Films with (001) faces, with calculated density of states near the Fermi level and work function

Below are 11 films with (001) faces. For each, the table gives density of states near the Fermi level and work function as calculated with PBE in CP2K 2026.2.

| crystal | crystal structure | film | DOS within 0.2 eV of the Fermi level (states/eV per atom) | work function (eV) |
|---|---|---|---|---|
| HfC(001) | rock salt | 16.3 Å | 0.1 | 4.35 |
| ScSb(001) | rock salt | 17.7 Å | 0.2 | 4.45 |
| Hf5CN4(001) | I4/m | 6.8 Å | 0.3 | 2.55 |
| NiSi(001) | P2_13 | 4.5 Å | 0.4 | 4.78 |
| Ti2Nb3C5(001) | – | 11 Å, Ti at the surface | 0.4 | 4.04 |
| NbPS(001) | Immm | 18.0 Å | 0.4 | 5.18 |
| TiSi2(001) | Fddd | 10.7 Å | 0.6 | 3.74 |
| TiAl4(001) | – | 10 Å, Al at the surface | 0.6 | 4.00 |
| TiCoSi(001) | Pnma | 10.3 Å | 1.1 | 3.75 |
| TiSe(001) | Pnma | 9.3 Å | 1.1 | 4.01 |
| Ru(001) | – | 10 Å, Ru at the surface | 1.5 | 4.95 |

In this table, density of states near the Fermi level and work function show no clear relation. For density of states near the Fermi level, the top value is 1.5 states/eV per atom, for Ru(001). The bottom value is 0.1 states/eV per atom, for HfC(001). Mean density of states near the Fermi level: 0.3 states/eV per atom for the 3 crystals that contain carbon, 0.7 states/eV per atom for the rest.